The following table gives calculated values of the electron affinity, ionisation energy and band gap for 7 films with (010) faces. All calculations were carried out with MS2 in GPAW 26.7.0. The crystal structures had been relaxed beforehand with PBE.

| crystal | crystal structure | film | electron affinity (eV) | ionisation energy (eV) | band gap (eV) |
|---|---|---|---|---|---|
| Si2TeC2O7(010) | – | 8 Å, Te at the surface | 3.628 | 5.536 | 1.9 |
| Ga4As3P(010) | Cm | 8.0 Å | 4.006 | 5.281 | 1.3 |
| AlGa3As2P2(010) | Cm | 4.0 Å | 3.680 | 5.753 | 2.1 |
| SiCO4(010) | – | 8 Å, O at the surface | 2.565 | 8.732 | 6.2 |
| Al2GaAs2P(010) | Cm | 8.0 Å | 4.156 | 5.649 | 1.5 |
| AlGa2P3(010) | Imm2 | 11.7 Å | 4.354 | 5.803 | 1.4 |
| AlGaInP3(010) | Cm | 8.0 Å | 4.048 | 5.734 | 1.7 |

As a tendency, the electron affinity decreased across the table as the band gap increased. One exception was Al2GaAs2P(010): its band gap was larger than that of Ga4As3P(010) (1.5 eV against 1.3 eV), yet its electron affinity, 4.156 eV, was larger than the 4.006 eV of Ga4As3P(010). Splitting the table into the 4 crystals that contain aluminium and the rest gave mean values of the band gap of 1.7 eV and 3.1 eV, respectively. The values of the band gap spanned the range between Ga4As3P(010), with 1.3 eV, and SiCO4(010), with 6.2 eV.